The table below lists the minimum direct gaps of 13 crystals that contain tellurium, calculated with MS2 in GPAW. Before the calculations, each structure was relaxed using rev-vdW-DF2. Note on the columns: the mean atomic mass is obtained from the formula, not from the calculations.

| crystal | minimum direct gap (eV) | mean atomic mass (u) |
|---|---|---|
| Mo2TeSe2S (P3m1) | 0.658 | 85 |
| Ge5Sn3TeSe7 (Pm) | 0.641 | 87 |
| WMo3Te4S4 (Pm) | 1.062 | 93 |
| MoTeSe (P6_3mc) | 1.232 | 101 |
| WMo3Te3Se5 (P3m1) | 0.591 | 104 |
| WMoTe2Se2 (P3m1) | 1.119 | 115 |
| MoTe2 (P6_3/mmc) | 1.035 | 117 |
| CdGeSb2Te5 (P3m1) | 0.377 | 119 |
| WMo3Te7Se (P3m1) | 0.593 | 120 |
| W2TeSe3 (P3m1) | 1.144 | 122 |
| WMoTe3Se (P3m1) | 0.684 | 124 |
| WTe2 (P6_3/mmc) | 1.018 | 146 |
| WTe2 (R3m) | 1.120 | 146 |

The mean atomic mass and the minimum direct gap show no clear relation in this table. At one end of the minimum direct gap range stands MoTeSe with 1.232 eV. At the other end stands CdGeSb2Te5 with 0.377 eV.